The table below lists the distance to the site's neighbours and change in volume per atom of 14 point defects in crystals that contain indium. All values were calculated with r2SCAN+SOC in the unnamed plane-wave code.

\begin{tabular}{lrrrr}
\hline
crystal & crystal structure & defect & mean distance to neighbours (Å) & change in volume (\%) \\
\hline
Mg2InSn & Cmmm & 25\% Pb & 3.2768 & 7.61 \\
Zr6In2Co & P-62m & Hf-doped, cell of 27 atoms & 3.2138 & -0.23 \\
Sc3InN & Pm-3m & Sn-doped, cell of 35 atoms & 3.1512 & -0.13 \\
Ti3In & P6\_3/mmc & Cd-doped, cell of 24 atoms & 2.9434 & -0.15 \\
In3Pd2 & P-3m1 & 11.1\% Pb & 2.8260 & 2.11 \\
InS & Pnnm & Zn-doped, cell of 32 atoms & 2.7470 & -9.19 \\
InP & zinc blende & Y-doped, cell of 32 atoms & 2.6914 & 1.38 \\
InNi & CsCl type & Zn-doped, cell of 32 atoms & 2.6191 & -1.39 \\
AgInTe2 & P-4m2 & Si-doped, cell of 32 atoms & 2.6053 & -0.93 \\
CuInS2 & P-4m2 & 25\% Zn & 2.3540 & -3.30 \\
BaIn2O4 & P2\_1/m & Tl-doped, cell of 28 atoms & 2.2969 & 1.06 \\
Sc2InN3 & Immm & 25\% Zr & 2.2612 & 1.32 \\
InN & wurtzite & Hf-doped, cell of 36 atoms & 2.0659 & 0.27 \\
AlInO3 & R3c & Ge-doped, cell of 40 atoms & 1.9221 & 1.12 \\
\hline
\end{tabular}

The change in volume per atom does not follow the distance to the site's neighbours in any clear way for these crystals. The distance to the site's neighbours runs from 1.9221 Å for Ge-doped AlInO3 up to 3.2768 Å for Mg2InSn with 25% Pb.